We look at 13 crystals that contain rubidium in this table. The band gaps were calculated with PBE, using Elk 10.4.9. Before these calculations, the structures had been relaxed with PBEsol. No calculation is behind the mean atomic mass. You can read it off the formula.

<table>
<tr><th>crystal</th><th>mean atomic mass (u)</th><th>band gap (eV)</th></tr>
<tr><td>Rb2PtI6 (Fm-3m)</td><td>125.3</td><td>0.303</td></tr>
<tr><td>RbLiAu2 (P4/mmm)</td><td>121.6</td><td>0.000</td></tr>
<tr><td>CsRbZrI3Br3 (C2)</td><td>103.3</td><td>1.857</td></tr>
<tr><td>Rb2Pt3S4 (Fmmm)</td><td>98.3</td><td>1.373</td></tr>
<tr><td>RbIn3Se2 (P6/mmm)</td><td>98.0</td><td>0.000</td></tr>
<tr><td>Rb2CaHfSe4 (C2/m)</td><td>88.2</td><td>0.962</td></tr>
<tr><td>Rb2KAuO (P4/mmm)</td><td>84.6</td><td>0.186</td></tr>
<tr><td>Rb2Pd3S4 (Fmmm)</td><td>68.7</td><td>1.143</td></tr>
<tr><td>CsRbClF (P4/mmm)</td><td>68.2</td><td>4.599</td></tr>
<tr><td>Rb2O (antifluorite)</td><td>62.3</td><td>1.585</td></tr>
<tr><td>Rb2SnCl6 (Fm-3m)</td><td>55.8</td><td>2.523</td></tr>
<tr><td>CsRbLiInCl6 (F-43m)</td><td>55.3</td><td>2.977</td></tr>
<tr><td>CsRbH2 (R-3m)</td><td>55.1</td><td>2.450</td></tr>
</table>

Compare the band gap with the mean atomic mass. On the whole, a larger band gap comes with a lower mean atomic mass. The tendency does not always hold. For CsRbZrI3Br3 the band gap is 1.857 eV, for Rb2KAuO it is 0.186 eV. The mean atomic mass of CsRbZrI3Br3 is 103.3 u, which is higher than the 84.6 u of Rb2KAuO. The 3 crystals that contain chlorine have a mean band gap of 3.366 eV. For the others the mean is 0.986 eV.

Keep in mind that PBE usually gives band gaps smaller than those measured.